Below are maximum shift of a host atom and maximum gap near the Fermi level of 13 point defects in crystals that contain germanium, calculated with PBE using Quantum ESPRESSO.

| crystal | crystal structure | defect | max. shift of a host atom (Å) | max. gap near the Fermi level (eV) |
|---|---|---|---|---|
| Ge4TeSe2S | R3m | Ge vacancy (site 4 of 4), cell of 31 atoms | 0.46 | 0.6 |
| Zr2HfGeS8 | P-42m | S vacancy (4-fold site), cell of 23 atoms | 0.48 | 0.9 |
| ZrHfGe2O8 | I-4 | O vacancy (site 1 of 2), cell of 23 atoms | 0.32 | 2.7 |
| SiGe2 | P3m1 | Ge-on-Si antisite (site 1 of 2), cell of 24 atoms | 0.05 | 0.3 |
| Si4GeSnN8 | Pm | Sn-on-Si antisite (site 3 of 4), cell of 28 atoms | 0.41 | 2.5 |
| ZnGeO3 | R-3 | Ge vacancy, cell of 39 atoms | 0.47 | 1.7 |
| SiGe | zinc blende | Ge interstitial, cell of 33 atoms | 0.10 | 0.6 |
| Hf2SiGeO8 | I-4 | O vacancy (next to 1 Si), cell of 23 atoms | 0.21 | 2.4 |
| Si2GeO6 | C2 | Ge-on-Si antisite, cell of 36 atoms | 0.19 | 4.3 |
| Ga4GeO8 | C2/m | Ge-on-Ga antisite (4-fold site), cell of 26 atoms | 0.07 | 1.8 |
| GeSn3O8 | C2/m | Ge-on-Sn antisite (site 1 of 2), cell of 36 atoms | 0.14 | 0.4 |
| Si5GeN8 | Pm | Si vacancy (site 4 of 5), cell of 27 atoms | 0.17 | 3.1 |
| GeO2 | P3_121 | Cu interstitial, cell of 28 atoms | 0.20 | 0.8 |

Maximum gap near the Fermi level does not follow maximum shift of a host atom in any clear way here. The largest maximum shift of a host atom in the table belongs to the S vacancy in Zr2HfGeS8, at 0.48 Å, and the smallest to the Ge-on-Si antisite in SiGe2, at 0.05 Å.